## Calculated work function and surface energy of films that contain barium

Below are 9 films that contain barium. For each, work function and surface energy were calculated with r2SCAN, using VASP.

\begin{tabular}{lrrrr}
\hline
crystal & crystal structure & film & work function (eV) & surface energy (J/m²) \\
\hline
BaRu2As2(101) & I4/mmm & 11.8 Å & 4.188 & 1.324 \\
BaPt4Si4(100) & I4/m & 12.7 Å & 4.177 & 1.268 \\
Ba2LuCu3O6(101) & P4/mmm & 3.6 Å & 3.880 & 0.987 \\
BaHfAs2(11-20) & R-3m & 10.0 Å & 3.333 & 0.846 \\
BaRh2As2(101) & I4/mmm & 11.5 Å & 4.055 & 0.844 \\
BaAg2Ge2(100) & I4/mmm & 4.6 Å & 3.342 & 0.818 \\
BaAlGeF(101) & P4/nmm & 15.5 Å & 2.135 & 0.708 \\
BaMg2(10-10) & P6\_3/mmc & 17.0 Å & 2.334 & 0.481 \\
BaSn5(11-20) & P6/mmm & 5.3 Å & 3.456 & 0.345 \\
\hline
\end{tabular}

BaRu2As2(101) has the largest work function in the table, 4.188 eV. The smallest work function belongs to BaAlGeF(101), with 2.135 eV. A larger work function mostly goes with a higher surface energy. BaSn5(11-20) and BaHfAs2(11-20) break the trend. The work function is larger for BaSn5(11-20) (3.456 eV) than for BaHfAs2(11-20) (3.333 eV). The surface energy is lower for BaSn5(11-20) (0.345 J/m²) than for BaHfAs2(11-20) (0.846 J/m²).